This table contains calculated values of the gap between filled and empty levels, outward shift of the neighbours and maximum shift of a host atom for 6 point defects in crystals that contain titanium. The calculations were made with PBE in VASP 6.6.1.

| crystal | crystal structure | defect | gap between filled and empty levels (eV) | mean outward shift of neighbours (Å) | max. shift of a host atom (Å) |
|---|---|---|---|---|---|
| BaTiO3 | R3m | Ba vacancy, +1.2% biaxial strain in the (0001) plane, cell of 34 atoms | 0.000 | 0.05 | 0.093 |
| ZrHf2TiO8 | P-42m | Ti-on-Hf antisite, cell of 24 atoms | 2.690 | 0.00 | 0.177 |
| HfTiO4 | Pmn2_1 | Hf-on-Ti antisite, cell of 24 atoms | 3.488 | 0.09 | 0.397 |
| TiZn | CsCl type | Zn vacancy, cell of 31 atoms | 0.000 | −0.13 | 0.128 |
| Ti3TlN | Pm-3m | Tl vacancy, cell of 34 atoms | 0.000 | −0.01 | 0.029 |
| ZrTiPb2O6 | P4mm | Ti-on-Pb antisite, cell of 30 atoms | 0.279 | −0.17 | 0.309 |

Crystals with a larger maximum shift of a host atom tend to have a larger gap between filled and empty levels as well. This does not hold for the Ti-on-Pb antisite in ZrTiPb2O6 and the Ti-on-Hf antisite in ZrHf2TiO8. The maximum shift of a host atom of the Ti-on-Pb antisite in ZrTiPb2O6 is larger, 0.309 Å against 0.177 Å, while its gap between filled and empty levels is smaller, 0.279 eV against 2.690 eV.